## Table of substitution energy and density of states near the Fermi level for point defects in crystals that contain tungsten

For 8 point defects in crystals that contain tungsten, the substitution energy and density of states near the Fermi level were calculated with PBE in Quantum ESPRESSO 7.5 and are given in the table.

| crystal | crystal structure | defect | substitution energy (eV) | DOS within 0.4 eV of the Fermi level (states/eV per atom) |
|---|---|---|---|---|
| ZrWC | P3m1 | Y-doped, cell of 27 atoms | 1.464 | 0.62 |
| W2C | P-31m | N-doped, cell of 27 atoms | -0.040 | 0.58 |
| W | bcc | Cr-doped, cell of 32 atoms | 0.355 | 0.49 |
| HfWN2 | P-6m2 | O-doped, cell of 36 atoms | -0.375 | 0.40 |
| NbWMoC3 | P3m1 | N-doped, cell of 24 atoms | -1.697 | 0.33 |
| NbW2CN2 | P3m1 | Ta-doped, cell of 24 atoms | 0.036 | 0.29 |
| Ta3WN4 | P-6m2 | Mo-doped, cell of 32 atoms | -0.488 | 0.25 |
| WC | WC type | O-doped, +0.5% biaxial strain in the (0001) plane, cell of 36 atoms | -1.464 | 0.11 |

Crystals with a higher substitution energy tend to have a higher density of states near the Fermi level as well. An exception is Ta-doped NbW2CN2: its substitution energy is higher than that of O-doped HfWN2 (0.036 eV against -0.375 eV), yet its density of states near the Fermi level is lower (0.29 states/eV per atom against 0.40 states/eV per atom). Y-doped ZrWC has the highest substitution energy of the table, 1.464 eV, and N-doped NbWMoC3 the lowest, -1.697 eV. Only neutral defects are considered, and the pure elements serve as the source and sink of the exchanged atoms.